**Table of volume per atom and bulk modulus for crystals of space group C2/m**

Calculations with PBEsol in VASP 6.6.1 gave the volume per atom and bulk modulus listed here for 10 crystals of space group C2/m.

```
crystal     volume per atom (Å³)  bulk modulus (GPa)
HfSi2GeO8                  9.340              259.92
YScIn2N4                  12.648              181.20
Mg2TiGeO6                  9.412              175.64
TaSb2                     22.146              113.74
TiAl6Ni                   14.804              109.54
Al5Ag                     16.325               89.66
BaSr3Li4P4                22.355               46.34
K4AgAuP2                  27.226               25.55
K4AgAuAs2                 28.807               23.45
K4AgAuSb2                 32.882               19.60
```

HfSi2GeO8 has the highest bulk modulus, 259.92 GPa, while K4AgAuSb2 has the lowest, 19.60 GPa. The volume per atom and the bulk modulus tend to move in opposite directions: a larger volume per atom usually goes with a lower bulk modulus. YScIn2N4 and Mg2TiGeO6 go against this tendency. The volume per atom of YScIn2N4 is larger (12.648 Å³ against 9.412 Å³), yet its bulk modulus is higher: 181.20 GPa against 175.64 GPa. Down one group, the bulk modulus falls at each step: K4AgAuP2 25.55 GPa, K4AgAuAs2 23.45 GPa, K4AgAuSb2 19.60 GPa.